# Calculated minimum direct gap and mean nearest-neighbour distance for sheets that contain indium

The table below lists the minimum direct gap and mean nearest-neighbour distance of 7 sheets that contain indium, all calculated with PBE+D4 in CP2K.

```
crystal     minimum direct gap (eV)  mean nearest-neighbour distance (Å)
InBi2SbTe6                    0.874                                3.019
InBi2SbSe6                    1.156                                2.805
InTe                          1.637                                2.824
InSe                          1.694                                2.666
In2SeS                        1.780                                2.604
In2S3                         1.840                                2.503
InS                           1.911                                2.541
```

Of the crystals in the table, InS had the largest minimum direct gap, at 1.911 eV, and InBi2SbTe6 the smallest minimum direct gap, at 0.874 eV. On the whole, the mean nearest-neighbour distance was smaller where the minimum direct gap was larger, although the tendency was not strict. Comparing InTe with InBi2SbSe6 went against the tendency: the minimum direct gap of InTe was larger (1.637 eV against 1.156 eV), yet its mean nearest-neighbour distance was larger (2.824 Å against 2.805 Å). Averaged over the 3 crystals that contain sulfur, the minimum direct gap was 1.844 eV. For the other crystals, the mean was 1.340 eV.